**Sheets that contain titanium, calculated electron affinity, band gap and ionisation energy**

This table contains 15 sheets that contain titanium and their electron affinity, band gap and ionisation energy, each calculated with r2SCAN in GPAW. Prior to these calculations, the structures were relaxed with PBEsol.

```
crystal       electron affinity (eV)  band gap (eV)  ionisation energy (eV)
TiCdCl6                          5.8          2.402                     8.2
TiCdBr3Cl3                       5.6          1.979                     7.6
TiCdBr6                          5.6          1.784                     7.3
TiSnS4                           6.4          0.241                     6.6
Hf2TiSnS8                        5.8          0.845                     6.6
ZrHf4TiS12                       5.5          1.077                     6.5
Ti2SeS3                          5.9          0.658                     6.5
Hf2TiS6                          5.6          0.816                     6.4
Zr2TiSnSe3S5                     6.0          0.201                     6.2
TiGeO3                           4.0          2.031                     6.0
ZrTiSe2S2                        5.5          0.199                     5.7
HfTiSe2S2                        5.5          0.192                     5.6
Hf2TiSe6                         5.2          0.284                     5.5
TiCl3                            5.2          0.339                     5.5
MgTiO3                           1.4          4.017                     5.5
```

The ionisation energy and the electron affinity generally rise together across the table. The tendency does not hold for TiCdBr3Cl3 and Zr2TiSnSe3S5. The ionisation energy of TiCdBr3Cl3 is higher, 7.6 eV against 6.2 eV, but its electron affinity, 5.6 eV, is smaller than that of Zr2TiSnSe3S5, 6.0 eV. At 6.4 eV, the electron affinity of TiSnS4 is the largest in the set. That of MgTiO3, 1.4 eV, is the smallest. Crystals that contain sulfur, 8 in number, average an electron affinity of 5.8 eV. The rest average 4.7 eV.